# Calculated mean nearest-neighbour distance and band gap of crystals of space group R-3

We calculate the mean nearest-neighbour distance and band gap of 10 crystals of space group R-3. We use PBEsol and run the calculations in SIESTA. The table below shows the results. Mean atomic mass is a property of the formula. It is not an output of the calculations.

| crystal | mean atomic mass (u) | mean nearest-neighbour distance (Å) | band gap (eV) |
|---|---|---|---|
| MgRuO3 | 35 | 1.993 | 0.00 |
| ZrPdF6 | 39 | 2.034 | 0.00 |
| LiSbO3 | 35 | 2.030 | 2.45 |
| Cu5AgSn6 | 95 | 2.587 | 0.00 |
| ZnCdC2O6 | 30 | 1.482 | 3.36 |
| Ti3MnS6 | 39 | 2.392 | 0.00 |
| InMo6S8 | 63 | 2.415 | 0.00 |
| Li8PtO6 | 23 | 1.927 | 2.11 |
| NiF3 | 29 | 1.845 | 0.33 |
| NaNbO3 | 33 | 1.992 | 4.00 |

- At the top of the mean nearest-neighbour distance scale stands Cu5AgSn6, with 2.587 Å. At the bottom stands ZnCdC2O6, with 1.482 Å.
- Crystals with a larger mean nearest-neighbour distance mostly have a higher mean atomic mass as well.
- ZnCdC2O6 has a mean nearest-neighbour distance of 1.482 Å and a mean atomic mass of 30 u. Li8PtO6 has a larger mean nearest-neighbour distance, 1.927 Å. Its mean atomic mass, 23 u, is nonetheless lower. This pair goes against the trend.